## Formation energy and mean nearest-neighbour distance of crystals of space group I-4m2

For 17 crystals of space group I-4m2, the table gives formation energy and mean nearest-neighbour distance. The values come from SevenNet-0 calculations that I run in SevenNet. I include the mean atomic mass for comparison, but it comes straight from the formula, not from the calculations.

```
crystal,formation energy (eV/atom),mean nearest-neighbour distance (Å),mean atomic mass (u)
ScTaO4,-3.224,2.007,48
LuAgSO,-1.526,2.454,83
Cu4SiGeO8,-1.210,1.785,34
Be4CdS5,-0.930,2.165,31
Lu2VAsS8,-0.906,2.282,61
ZrCoRuSi2,-0.802,2.446,61
TiCoNiSi2,-0.653,2.345,44
SrMnCuAs2,-0.565,2.660,71
ZnCdTeSe,-0.558,2.618,96
AlIn2P3,-0.351,2.487,58
InAu2Pd,-0.287,2.929,154
GaIn2As2P,-0.259,2.547,80
Ga2SbP3,-0.188,2.428,59
In3SbAs2,-0.184,2.723,103
Si4Ge5Sn,0.014,2.448,59
MgGaCd,0.071,2.885,69
CoNiCu2,0.103,2.517,61
```

On the whole, the mean nearest-neighbour distance rises with the mean atomic mass: where the mean atomic mass is higher, the mean nearest-neighbour distance tends to be larger too. Against this tendency, Lu2VAsS8 has a higher mean atomic mass than AlIn2P3 (61 u against 58 u) and yet a smaller mean nearest-neighbour distance (2.282 Å against 2.487 Å). InAu2Pd has the largest mean nearest-neighbour distance in the table, 2.929 Å, and Cu4SiGeO8 the smallest, 1.785 Å.